**Point defects in crystals that contain aluminium: density of states near the Fermi level and change in volume per atom**

We calculated the density of states near the Fermi level and change in volume per atom of 17 point defects in crystals that contain aluminium. The method was PBEsol, and the program was VASP 6.6.1.

| crystal | crystal structure | defect | DOS within 0.4 eV of the Fermi level (states/eV per atom) | change in volume (%) |
|---|---|---|---|---|
| Al2NiCu | P4/mmm | 12.5% Ag | 0.236 | 1.64 |
| CaAl2 | cubic Laves | In-doped, cell of 24 atoms | 0.512 | 1.41 |
| Ca2AlCd2As | P-6 | Pb-doped, cell of 36 atoms | 0.274 | 1.26 |
| MnAl4Ni3 | P4/mmm | 25% Ge | 0.497 | 1.24 |
| Al2CuIr | Cmme | In-doped, +1.2% biaxial strain in the (010) plane, cell of 32 atoms | 0.090 | 1.08 |
| Al4CoNi3 | R-3m | Cu-doped, cell of 32 atoms | 0.470 | 0.71 |
| AlNi | Cmmm | 6.25% Mn, +1.6% biaxial strain in the (110) plane | 0.479 | 0.11 |
| La3Al11 | Immm | Ge-doped, cell of 28 atoms | 0.408 | 0.04 |
| ZrAlCu | Imma | 8.33% Hf | 0.942 | -0.17 |
| Li2AlAg | F-43m | Zn-doped, cell of 32 atoms | 0.332 | -0.20 |
| LiAlGe | half-Heusler | As-doped, cell of 48 atoms | 0.094 | -0.23 |
| AlBSb2 | R3m | Ga-doped, cell of 28 atoms | 0.095 | -0.26 |
| VAl3 | I4/mmm | 11.1% Cr | 0.316 | -0.43 |
| Al2CuRu | P4/mmm | Si-doped, cell of 32 atoms | 0.394 | -0.44 |
| TiNbAlC | P-6m2 | Ge-doped, +0.5% biaxial strain in the (0001) plane, cell of 32 atoms | 0.350 | -0.64 |
| ZnAl2 | P-3m1 | Si-doped, cell of 24 atoms | 0.361 | -0.67 |
| AlGaAu | R-3m | Pt-doped, cell of 24 atoms | 0.285 | -0.69 |

Knowing the change in volume per atom of a crystal in this table does not help predict its density of states near the Fermi level. The density of states near the Fermi level of ZrAlCu with 8.33% Hf is the highest in this set, at 0.942 states/eV per atom. At the other end, In-doped Al2CuIr has a density of states near the Fermi level of 0.090 states/eV per atom.